## Lead-doped crystals compared by substitution energy and distance to the site's neighbours

Each row is one of 12 lead-doped crystals, with its calculated substitution energy and distance to the site's neighbours. The method was PET-OMat-S, and the program was UPET.

| crystal | crystal structure | defect | substitution energy (eV) | mean distance to neighbours (Å) |
|---|---|---|---|---|
| Ca2NbBiO6 | Amm2 | Pb-doped, cell of 40 atoms | 3.82 | 2.604 |
| GaAl3N4 | P-42m | Pb-doped, −3% biaxial strain in the (001) plane, cell of 32 atoms | 4.53 | 2.134 |
| ZrGaCo2 | Heusler | Pb-doped, cell of 32 atoms | 1.70 | 2.710 |
| AlBSb2 | R3m | Pb-doped, cell of 28 atoms | 1.36 | 2.849 |
| Ti2Br3Cl3 | – | Pb-doped, sheet, cell of 32 atoms | 1.48 | 2.921 |
| TaNO | C2/m | Pb-doped, cell of 48 atoms | 7.43 | 2.269 |
| TaNb2C3 | P-3m1 | Pb-doped, cell of 24 atoms | 7.57 | 2.367 |
| Al2GaInP4 | R3m | Pb-doped, cell of 32 atoms | 2.15 | 2.639 |
| LaSbTe | P4/nmm | Pb-doped, cell of 24 atoms | 0.55 | 3.337 |
| GaIn2SbP2 | P3m1 | Pb-doped, cell of 24 atoms | 0.94 | 2.776 |
| SmCu4Ag | F-43m | Pb-doped, cell of 24 atoms | -0.07 | 3.085 |
| Nb | bcc | Pb-doped, cell of 32 atoms | 0.59 | 2.966 |

The distance to the site's neighbours ranges from 2.134 Å for Pb-doped GaAl3N4 to 3.337 Å for Pb-doped LaSbTe. Sort the rows by substitution energy, and the distance to the site's neighbours mostly falls. Pb-doped Ti2Br3Cl3 breaks the tendency. With 1.48 eV, its substitution energy is higher than the 0.94 eV of Pb-doped GaIn2SbP2. Its distance to the site's neighbours of 2.921 Å is larger than the 2.776 Å of Pb-doped GaIn2SbP2. Here too the tendency fails. The substitution energy of Pb-doped TaNb2C3 (7.57 eV) is higher than that of Pb-doped GaAl3N4 (4.53 eV), but the distance to the site's neighbours of Pb-doped TaNb2C3 (2.367 Å) is larger than that of Pb-doped GaAl3N4 (2.134 Å). Split the table. The 3 crystals that contain antimony average 2.987 Å in distance to the site's neighbours, the remaining ones 2.633 Å. All defects here carry no charge. Energies refer to atoms exchanged with the pure elements.